## Results for crystals that contain germanium: density, formation energy and volume per atom

Below are the density, formation energy and volume per atom of 12 crystals that contain germanium. They were calculated with VASP 6.6.1, using PBE. Unlike the other columns, the mean atomic mass was obtained from the formula alone.

| crystal | structure | density (g/cm³) | formation energy (eV/atom) | mean atomic mass (u) | volume per atom (Å³) |
|---|---|---|---|---|---|
| Ge2BiSb3Te8 | R3m | 6.636 | 0.00 | 124.31 | 31.11 |
| Ge3SnTe2Se2 | Pm | 5.719 | −0.20 | 93.72 | 27.21 |
| PtGe3Se3S | R3m | 6.862 | −0.11 | 85.24 | 20.63 |
| AgGe2BiP4 | I-4 | 5.064 | 0.10 | 73.25 | 24.02 |
| ZrHfTi2Si2Ge2 | Pm | 6.987 | −0.73 | 70.86 | 16.84 |
| ZrCo6Ge6 | P6/mmm | 8.465 | −0.33 | 67.74 | 13.29 |
| HfSi5Ge6 | Cm | 4.508 | 0.16 | 62.89 | 23.17 |
| Ni6Si5Ge | Pmm2 | 6.508 | −0.40 | 47.10 | 12.02 |
| Si8Ge3Sn | P3m1 | 3.478 | 0.07 | 46.77 | 22.33 |
| HfSi6Ge3C4 | R3m | 4.902 | 0.09 | 43.78 | 14.83 |
| GeSnO4 | Pnc2 | 6.446 | −1.57 | 42.56 | 10.96 |
| ZrGe3O8 | Pmmm | 5.652 | −1.98 | 36.43 | 10.70 |

A larger volume per atom generally went together with a higher mean atomic mass. Against this tendency, the mean atomic mass of Si8Ge3Sn (46.77 u) was lower than that of ZrCo6Ge6 (67.74 u), even though its volume per atom was larger (22.33 Å³ against 13.29 Å³). HfSi5Ge6 and PtGe3Se3S formed a further exception: HfSi5Ge6 had the larger volume per atom of the two (23.17 Å³ against 20.63 Å³), yet its mean atomic mass of 62.89 u was lower than the 85.24 u of PtGe3Se3S. The 3 crystals that contain zirconium had a mean volume per atom of 13.61 Å³, the others one of 20.70 Å³. At 31.11 Å³, Ge2BiSb3Te8 showed the largest volume per atom of the table. ZrGe3O8 showed the smallest volume per atom, at 10.70 Å³.